Point defects in crystals that contain phosphorus: defect formation energy and outward shift of the neighbours

We calculated the defect formation energy and outward shift of the neighbours of 12 point defects in crystals that contain phosphorus with PET-OMat-S, using UPET. The values are collected below.

```
crystal     crystal structure                                                                          defect  defect formation energy (eV)  mean outward shift of neighbours (Å)
Al2AsP                    R3m                       P-on-Al antisite (next to 1 As and 3 P), cell of 28 atoms                         2.847                                  0.06
Al6AsP5                    Pm                                      Al vacancy (site 2 of 6), cell of 23 atoms                         4.925                                  0.01
Al3As2P                 I-4m2                              As-on-Al antisite (next to 4 As), cell of 54 atoms                         2.073                                  0.11
B2PN                      R3m                                               B-on-P antisite, cell of 28 atoms                         1.134                                 -0.15
In2SbP                    R3m                       P-on-In antisite (next to 3 P and 1 Sb), cell of 28 atoms                         2.036                                 -0.11
TaNb3P4                    Pm                                                    Ta vacancy, cell of 31 atoms                         2.206                                 -0.18
AlGaInP3                 P3m1                                      Ga vacancy (site 1 of 2), cell of 35 atoms                         4.215                                 -0.04
AlGa2P3                  P3m1                                P-on-Ga antisite (site 2 of 2), cell of 24 atoms                         2.424                                 -0.02
GaInAsP                   R3m  As-on-In antisite, −0.75% biaxial strain in the (0001) plane, cell of 28 atoms                         1.582                                 -0.02
Al3In3P2N4               P3m1                       In-on-Al antisite (next to 3 N and 1 P), cell of 36 atoms                         0.951                                  0.24
GaAlP2                    R3m                      Ga-on-P antisite (next to 1 Al and 3 Ga), cell of 28 atoms                         2.762                                  0.11
TiZn3AgP4               P-43m                                              P-on-Ti antisite, cell of 36 atoms                         1.157                                 -0.11
```

No clear trend connects the defect formation energy with the outward shift of the neighbours here. At the two ends of the outward shift of the neighbours range are the In-on-Al antisite in Al3In3P2N4, with 0.24 Å, and the Ta vacancy in TaNb3P4, with -0.18 Å. The 7 crystals that contain aluminium have a mean outward shift of the neighbours of 0.07 Å, the others one of -0.11 Å. The As-on-Al antisite in Al3As2P and the P-on-In antisite in In2SbP have nearly the same defect formation energy (2.073 eV and 2.036 eV) but clearly different outward shifts of the neighbours (0.11 Å and -0.11 Å). All defects are treated as neutral. Defect energies refer to exchange of atoms with the pure elements.